In the table below, 9 crystals of space group P-3m1 are listed together with their maximum atomic spin moments, which were calculated with PBE using GPAW 26.7.0. Relaxation of the crystal structures had been carried out with PBEsol in advance. The mean atomic mass in the table is not a result of the calculations but follows from the formula.

```
crystal      mean atomic mass (u)  max. spin moment of an atom (μB)
Mn3Ga2Co6Ge                    61                              2.68
BaMoP2O8                       35                              1.62
LiCrS2                         31                              2.69
Ni2Pt                         104                              0.78
Fe3Co2Ni                       57                              2.68
K2IrF6                         43                              0.69
ZnFeSb2                        91                              1.03
NiPd                           83                              0.83
CeY2H9                         27                              0.73
```

The maximum atomic spin moment ranges from 0.69 μB for K2IrF6 to 2.69 μB for LiCrS2. No consistent connection is found between the maximum atomic spin moment and the mean atomic mass of the crystals listed.